Volume per atom and band gap in crystals of space group P4/mmm that contain fluorine

The volume per atom and band gap of 8 crystals of space group P4/mmm that contain fluorine were calculated with PBE, using Quantum ESPRESSO 7.5, and are collected in the table.

<table>
<tr><th>crystal</th><th>volume per atom (Å³)</th><th>band gap (eV)</th></tr>
<tr><td>LiCuF2</td><td>11.058</td><td>0.0</td></tr>
<tr><td>RbWN2F</td><td>14.029</td><td>0.0</td></tr>
<tr><td>TiOF2</td><td>14.350</td><td>2.2</td></tr>
<tr><td>CsWN2F</td><td>14.966</td><td>0.0</td></tr>
<tr><td>InH2F</td><td>15.611</td><td>0.0</td></tr>
<tr><td>SrPbF4</td><td>17.344</td><td>4.3</td></tr>
<tr><td>CsCaLiF4</td><td>20.986</td><td>4.5</td></tr>
<tr><td>CsNaF2</td><td>22.829</td><td>4.0</td></tr>
</table>

For the majority of entries, a larger volume per atom is accompanied by a larger band gap. InH2F and TiOF2 depart from this tendency. InH2F has the larger volume per atom (15.611 Å³ against 14.350 Å³), yet its band gap (0.0 eV) is smaller than that of TiOF2 (2.2 eV).